Here are 6 films that contain copper with their surface energy and mean nearest-neighbour distance. Every value comes from a MACE-MPA-0 calculation in MACE 0.3.16.

```
crystal       crystal structure   film  surface energy (J/m²)  mean nearest-neighbour distance (Å)
NiCu2Sn(001)               Cmcm  6.5 Å                  0.952                                2.606
CuTe2Br(010)             P2_1/c  4.8 Å                  0.146                                2.473
CuPd3(100)               I4/mmm  3.8 Å                  1.462                                2.634
Ba2CuO3(100)               Immm  7.5 Å                  0.880                                2.149
ZnNi2Cu(110)            Heusler  8.1 Å                  1.515                                2.481
Co2Cu(11-20)          CdI2 type  6.2 Å                  2.164                                2.404
```

Plot mean nearest-neighbour distance against surface energy for this set and you get a scatter without an obvious trend. CuPd3(100) has the largest mean nearest-neighbour distance in the table, 2.634 Å, while Ba2CuO3(100) has the smallest, 2.149 Å.